For 10 crystals that contain gallium, the volume per atom, shear modulus and bulk modulus were calculated with UPET at the PET-OMat-S+D3(BJ) level and are given in the table.

```
crystal               volume per atom (Å³)  shear modulus (GPa)  bulk modulus (GPa)
Ga2TeSe2 (P1)                       26.692                 21.3                  32
AlGaInSbAs2 (Pm)                    26.669                 29.3                  57
Ga2TeS (P-6m2)                      25.655                 20.1                  27
Al3Ga3Sb2As4 (Cm)                   24.764                 36.0                  63
Ga8TeSe6S (Cm)                      24.760                 18.3                  30
Al2GaSbP2 (P3m1)                    22.904                 32.5                  68
Al3GaIn2P6 (Cm)                     21.851                 40.1                  78
Ga2AsP (Pmn2_1)                     21.499                 44.4                  74
Ti2GaNi2P (R3m)                     14.010                 82.5                 156
Na4AlGaNi2F14 (C2/m)                12.264                 37.5                  68
```

The volume per atom ranges from 12.264 Å³ for Na4AlGaNi2F14 to 26.692 Å³ for Ga2TeSe2. A larger volume per atom usually goes together with a lower bulk modulus in this table. The trend is broken by Al3GaIn2P6 and Na4AlGaNi2F14. With 21.851 Å³, Al3GaIn2P6 has a larger volume per atom than Na4AlGaNi2F14 with 12.264 Å³, but the bulk modulus of Al3GaIn2P6 (78 GPa) is higher than that of Na4AlGaNi2F14 (68 GPa). Of the crystals in the table, 3 contain tellurium. Their mean volume per atom is 25.702 Å³, while that of the others is 20.566 Å³.

Calculations of this kind do not show whether all of these crystals can be made. Some of them exist only on paper.